The table lists the elastic constant C11, elastic constant C12, elastic constant C44 and formation energy of 6 crystals that contain barium, calculated with r2SCAN in VASP.

| crystal | C11 (GPa) | C12 (GPa) | C44 (GPa) | formation energy (eV/atom) |
|---|---|---|---|---|
| Ba3N (P6_3/mcm) | 21.95 | 7.05 | 0.8 | -0.4785 |
| Ba2Si (antifluorite) | 51.07 | 8.56 | 8.0 | -0.3841 |
| Ba2AlOsSe6 (Fm-3m) | 98.88 | 51.05 | 23.7 | -0.9425 |
| Ba2AgSbO6 (I4/m) | 217.92 | 84.84 | 26.9 | -1.9621 |
| Ba2TiSnO6 (Fm-3m) | 299.42 | 103.35 | 113.9 | -2.9569 |
| Ba2NbAlO6 (Fm-3m) | 272.16 | 127.76 | 136.5 | -3.2836 |

The highest formation energy in the table is found for Ba2Si, with -0.3841 eV/atom. The lowest formation energy is that of Ba2NbAlO6, with -3.2836 eV/atom. In general, the elastic constant C44 is lower where the formation energy is higher. An exception is Ba2Si: its formation energy is higher than that of Ba3N (-0.3841 eV/atom against -0.4785 eV/atom), yet its elastic constant C44 is higher (8.0 GPa against 0.8 GPa). For the 3 crystals that contain oxygen, the mean formation energy is -2.7342 eV/atom. For the remaining crystals it is -0.6017 eV/atom.